**Films with (100) faces compared by density of states near the Fermi level and work function**

The table below lists the density of states near the Fermi level and work function of 11 films with (100) faces, as calculated with optB88-vdW in SIESTA 5.4.2. The geometries were not optimised in this step, having previously been relaxed with PBEsol.

| crystal | crystal structure | film | DOS within 0.2 eV of the Fermi level (states/eV per atom) | work function (eV) |
|---|---|---|---|---|
| CuAg2Sn(100) | Pmn2_1 | 6.9 Å | 0.3 | 4.49 |
| PdPtSi(100) | C2/m | 9.8 Å | 0.3 | 4.77 |
| PdPtSiGe(100) | Pmn2_1 | 7.1 Å | 0.4 | 4.72 |
| Zr2HfTi3N6(100) | C2/m | 14.0 Å | 0.4 | 2.77 |
| Ta3Ga2(100) | P4/mbm | 10.2 Å | 0.7 | 4.21 |
| Al6Co(100) | I4/mmm | 4.2 Å | 0.7 | 4.03 |
| ReMo4(100) | C2/m | 12.7 Å | 0.8 | 3.85 |
| LiIr3(100) | Imm2 | 5.3 Å | 1.0 | 4.17 |
| VIr3(100) | I4/mmm | 9.5 Å | 1.1 | 4.60 |
| LaYSi(100) | I4/mmm | 8.9 Å | 1.3 | 1.99 |
| Ni3Ru(100) | Pmmn | 4.1 Å | 1.8 | 5.18 |

Of the crystals listed, Ni3Ru(100) has the largest work function, at 5.18 eV, and LaYSi(100) the smallest work function, at 1.99 eV. In these data, knowledge of the work function gives little indication of the density of states near the Fermi level.